This table collects the electron affinity, ionisation energy and band gap of 14 single layers. Each value was calculated in CP2K with PBE. The crystal structures used in these calculations had previously been relaxed with rev-vdW-DF2.

| crystal | electron affinity (eV) | ionisation energy (eV) | band gap (eV) |
|---|---|---|---|
| WS2 | 3.800 | 5.7 | 1.899 |
| TiMnI6 | 5.146 | 5.6 | 0.406 |
| SnPbO2 | 2.060 | 4.5 | 2.479 |
| MoSe2 | 3.810 | 5.3 | 1.519 |
| WTe2 | 2.880 | 4.0 | 1.110 |
| WSe2 | 3.377 | 5.0 | 1.637 |
| Na2ReI6 | 4.986 | 6.1 | 1.089 |
| WO2 | 5.100 | 6.5 | 1.412 |
| Sn2AsBr | 4.662 | 5.3 | 0.635 |
| Ni2BrCl3 | 5.334 | 6.4 | 1.104 |
| Ag2ReCl6 | 5.392 | 6.3 | 0.889 |
| CdMoTeO6 | 4.788 | 8.0 | 3.215 |
| NiPtO4 | 6.800 | 7.4 | 0.582 |
| PtSnSe4 | 4.556 | 6.0 | 1.429 |

For most pairs of crystals, the one with the larger electron affinity also has the higher ionisation energy. Ag2ReCl6 and CdMoTeO6 run against this tendency. Ag2ReCl6 has the larger electron affinity of the two (5.392 eV and 4.788 eV), while its ionisation energy is lower (6.3 eV and 8.0 eV). A further exception is Sn2AsBr against WS2: its electron affinity is larger (4.662 eV against 3.800 eV), yet its ionisation energy is lower (5.3 eV against 5.7 eV).